Take 7 point defects in crystals that contain antimony. Their maximum shift of a host atom, outward shift of the neighbours and density of states near the Fermi level, as listed below, were obtained from LDA calculations in CP2K.

```
crystal   crystal structure                                                       defect  max. shift of a host atom (Å)  mean outward shift of neighbours (Å)  DOS within 0.4 eV of the Fermi level (states/eV per atom)
In2SbP                 P3m1    P-on-In antisite (next to 1 P and 3 Sb), cell of 36 atoms                            0.2                                -0.111                                                       0.15
BiSb3Te6                 Cm                   Te vacancy (site 4 of 6), cell of 29 atoms                            0.1                                -0.035                                                       0.27
AlSb                   Cmcm                                 Al vacancy, cell of 31 atoms                            0.1                                -0.009                                                       0.36
GeSb2Se4               R-3m  Ge-on-Se antisite (next to 3 Ge and 3 Se), cell of 28 atoms                            0.3                                -0.102                                                       0.38
GaIn2Sb3               P3m1                   In vacancy (site 2 of 2), cell of 23 atoms                            0.5                                -0.434                                                       0.39
ZrGeSb               P4/nmm                                 Ge vacancy, cell of 23 atoms                            0.0                                -0.001                                                       0.40
TiSb2                I4/mcm                                 Ti vacancy, cell of 23 atoms                            0.1                                 0.010                                                       0.48
```

Put the outward shift of the neighbours next to the maximum shift of a host atom. Where the outward shift of the neighbours is larger, the maximum shift of a host atom is mostly smaller. The Ge-on-Se antisite in GeSb2Se4 and the P-on-In antisite in In2SbP break the pattern. The outward shift of the neighbours of the Ge-on-Se antisite in GeSb2Se4 is larger: -0.102 Å against -0.111 Å. But its maximum shift of a host atom is larger: 0.3 Å against 0.2 Å. The Ti vacancy in TiSb2 has the largest outward shift of the neighbours here, 0.010 Å. The In vacancy in GaIn2Sb3 has the smallest, -0.434 Å.